# Results for point defects in crystals that contain oxygen: density of states near the Fermi level and maximum atomic spin moment

The density of states near the Fermi level and maximum atomic spin moment reported here for 17 point defects in crystals that contain oxygen are calculated values. They were obtained with VASP 6.6.1, using r2SCAN.

| crystal | crystal structure | defect | DOS within 0.4 eV of the Fermi level (states/eV per atom) | max. spin moment of an atom (μB) |
|---|---|---|---|---|
| BaFeO3 | P6_3/mmc | Ru-doped, cell of 30 atoms | 0.224 | 3.87 |
| Ba2FeBiO6 | Fm-3m | H interstitial, cell of 31 atoms | 0.142 | 3.35 |
| CrAg2O2 | P-3m1 | O vacancy, cell of 34 atoms | 0.291 | 2.92 |
| LaCoO3 | R-3c | Sn-doped, cell of 40 atoms | 0.173 | 2.77 |
| IrO2 | P4_2/mnm | Cr-doped, cell of 24 atoms | 0.403 | 2.59 |
| Ti3NbO8 | Cmmm | V-doped, cell of 24 atoms | 0.326 | 2.08 |
| Sr2ZrRuO6 | I4/m | O vacancy (6-fold site), cell of 29 atoms | 0.242 | 2.07 |
| VO2 | P4_2/mnm | Si-doped, cell of 24 atoms | 0.361 | 1.80 |
| NbV3O8 | Cmmm | O vacancy (site 2 of 3), cell of 23 atoms | 0.298 | 1.72 |
| TiV3O8 | Cmmm | P-doped, cell of 24 atoms | 0.204 | 1.36 |
| LaNiO3 | R-3c | Hf-doped, cell of 40 atoms | 0.122 | 1.31 |
| TiTa2O6 | C2/m | 4.17% N | 0.326 | 1.02 |
| LiNiP2O7 | C2 | Li-on-P antisite, cell of 33 atoms | 0.108 | 1.00 |
| CdO | rock salt | Cu-doped, cell of 32 atoms | 0.101 | 0.63 |
| CaRhO3 | Cmcm | 5.56% N | 0.296 | 0.54 |
| Sr2AlMoO6 | Fm-3m | Sr vacancy, cell of 39 atoms | 0.260 | 0.45 |
| Y3TiO6 | P-62m | 8.33% P | 0.270 | 0.33 |

The density of states near the Fermi level is highest for Cr-doped IrO2 (0.403 states/eV per atom) and lowest for Cu-doped CdO (0.101 states/eV per atom). For the crystals in the table, the maximum atomic spin moment gives no clear indication of the density of states near the Fermi level.